**Crystals that contain phosphorus: Debye temperature and elastic constant C11**

The table lists the Debye temperature and elastic constant C11 of 14 crystals that contain phosphorus, calculated with PET-OMat-S in UPET 0.3.1.

| crystal | elastic Debye temperature (K) | C11 (GPa) |
|---|---|---|
| Al2PN (R-3m) | 578.19 | 189 |
| TaNb4P5 (P-6m2) | 528.85 | 270 |
| Al2Ga3InP6 (P-4m2) | 419.08 | 142 |
| VFeP (half-Heusler) | 636.62 | 357 |
| Ti2V2Si4As3P (I4mm) | 572.56 | 309 |
| AlB3P2N2 (P3m1) | 866.20 | 318 |
| LaEuP2O8 (I-4m2) | 404.35 | 184 |
| CuPdP (P-62m) | 191.60 | 180 |
| AlInP2 (P3m1) | 375.56 | 121 |
| InP (zinc blende) | 288.49 | 85 |
| Si3P4 (P31c) | 461.39 | 116 |
| InHgPSe (R3m) | 204.44 | 78 |
| AlGa2PN2 (P3m1) | 533.18 | 199 |
| CsBe4P3 (P4/mmm) | 442.66 | 142 |

The highest Debye temperature in the table belongs to AlB3P2N2 (866.20 K), the lowest to CuPdP (191.60 K). Broadly, a higher elastic constant C11 goes with a higher Debye temperature in this set.

CuPdP runs against this trend: its elastic constant C11 is higher than that of Si3P4 (180 GPa against 116 GPa), yet its Debye temperature, at 191.60 K, is lower than the 461.39 K of Si3P4. Here too the tendency fails, for TaNb4P5 and Al2PN. TaNb4P5 has the higher elastic constant C11 (270 GPa against 189 GPa), and still its Debye temperature is lower (528.85 K against 578.19 K for Al2PN).